This section collects the defect formation energy and maximum gap near the Fermi level of 12 sulfur interstitials in crystals that contain sulfur. Every value was obtained from r2SCAN calculations carried out in GPAW 26.7.0.

| crystal | crystal structure | defect | defect formation energy (eV) | max. gap near the Fermi level (eV) |
|---|---|---|---|---|
| Pb5Se2S3 | R-3m | S interstitial, cell of 31 atoms | 1.246 | 0.752 |
| ZnCd2Se2S | I-4m2 | S interstitial, cell of 31 atoms | 1.326 | 1.157 |
| NaYS2 | R-3m | S interstitial, cell of 29 atoms | 1.728 | 2.510 |
| Cd6SeS5 | Cm | S interstitial, cell of 25 atoms | 1.421 | 1.168 |
| CdS | wurtzite | S interstitial, cell of 37 atoms | 3.135 | 1.120 |
| Ga2HgS4 | I-4 | S interstitial, cell of 36 atoms | 1.785 | 1.385 |
| Cd2SeS | Cm | S interstitial, cell of 37 atoms | 1.165 | 1.046 |
| ZnS | R3m | S interstitial, cell of 31 atoms | 4.466 | 1.906 |
| Zn4Te2SeS | P-42m | S interstitial, cell of 33 atoms | 0.919 | 1.794 |
| Sr4Se3S | Pm-3m | S interstitial, cell of 33 atoms | 0.989 | 2.638 |
| CdZnS2 | P-4m2 | S interstitial, cell of 33 atoms | 1.516 | 1.606 |
| SrS2 | I4/mcm | S interstitial, cell of 25 atoms | 1.680 | 1.691 |

No clear relation between the maximum gap near the Fermi level and the defect formation energy is apparent in this table. For the 6 crystals that contain selenium, the defect formation energy averages 1.178 eV. The remaining entries average 2.385 eV. The two ends of the range in defect formation energy are marked by the S interstitial in ZnS, with 4.466 eV, and by the S interstitial in Zn4Te2SeS, with 0.919 eV. All defects considered here are neutral. Their energies are given for atoms exchanged with the pure elements.